### Volume per atom and density in crystals that contain titanium

With PBE in VASP, we calculate the volume per atom and density of 6 crystals that contain titanium and list them below. The mean atomic mass does not come from the calculations. It follows from the formula.

| crystal | structure | volume per atom (Å³) | density (g/cm³) | mean atomic mass (u) |
|---|---|---|---|---|
| Ti3Sb4 | Pm-3m | 24.28 | 6.161 | 90 |
| TiGeSe4 | P-3m1 | 25.22 | 4.788 | 73 |
| HfTi2S4 | I4/mmm | 17.97 | 5.313 | 57 |
| TiAl | Cmcm | 16.53 | 3.760 | 37 |
| Ti3SnO8 | P-4m2 | 12.36 | 4.370 | 33 |
| Ti4C3 | P4/mmm | 16.16 | 3.340 | 33 |

The volume per atom is largest for TiGeSe4 and smallest for Ti3SnO8: 25.22 Å³ against 12.36 Å³. Crystals with a larger volume per atom mostly have a higher mean atomic mass as well. Compare TiGeSe4 and Ti3Sb4. The volume per atom of TiGeSe4 is larger, 25.22 Å³ against 24.28 Å³, but its mean atomic mass is lower: 73 u against 90 u.